A table of longitudinal speed of sound, density and Debye temperature for crystals of space group Cmmm

I calculated the longitudinal speed of sound, density and Debye temperature of 9 crystals of space group Cmmm with LDA. The program used was GPAW. The results are collected in the table.

| crystal | longitudinal speed of sound (km/s) | density (g/cm³) | elastic Debye temperature (K) |
|---|---|---|---|
| TiSiO4 | 10.5 | 4.33 | 948.70 |
| ZrGeO4 | 8.2 | 5.83 | 665.83 |
| GeSnO4 | 7.6 | 6.75 | 621.65 |
| ScZrCo4Si4 | 7.4 | 6.22 | 587.78 |
| TiTaAl6 | 7.2 | 5.33 | 592.39 |
| HfGeO4 | 7.1 | 8.12 | 580.92 |
| Li5Mg3 | 5.9 | 1.18 | 398.48 |
| SrCaRu4P4 | 5.7 | 6.77 | 455.47 |
| SrCaFe4As4 | 5.1 | 6.74 | 389.31 |

The longitudinal speed of sound and the Debye temperature seem to rise together. There may be exceptions to this. One exception can be seen when ScZrCo4Si4 is compared with TiTaAl6. ScZrCo4Si4 has the higher longitudinal speed of sound, 7.4 km/s against 7.2 km/s. But its Debye temperature is lower, 587.78 K against 592.39 K. Among these crystals, the longitudinal speed of sound is highest for TiSiO4, with 10.5 km/s. It is lowest for SrCaFe4As4, with 5.1 km/s.